For 7 crystals that contain oxygen, band gap and effective electron mass were calculated with revPBE+D3(BJ) using GPAW. The results are given below. All structures were first relaxed with PBEsol and then used as input. The mean atomic mass is not a calculated result. It follows from the chemical formula.

| crystal | band gap (eV) | electron mass (mₑ) | mean atomic mass (u) |
|---|---|---|---|
| Al3InO6 (R3) | 3.8 | 0.366 | 29.2 |
| ZnSiO3 (Pnma) | 3.7 | 0.304 | 28.3 |
| AlIn3O6 (R3) | 1.9 | 0.217 | 46.7 |
| Mg2Zn3O5 (Imm2) | 1.5 | 0.296 | 32.5 |
| AlInO3 (R3c) | 2.6 | 0.294 | 38.0 |
| Si3GeO8 (C2/m) | 3.7 | 0.436 | 23.7 |
| NaGaSiGeO6 (C2) | 3.7 | 0.389 | 28.9 |

Crystals with a larger effective electron mass tend to have a lower mean atomic mass. Al3InO6 and ZnSiO3 do not follow this tendency. Al3InO6 has the larger effective electron mass (0.366 mₑ against 0.304 mₑ), but its mean atomic mass is higher (29.2 u against 28.3 u). Averaged over the 3 entries that contain silicon, the effective electron mass is 0.376 mₑ, compared with 0.293 mₑ for the rest.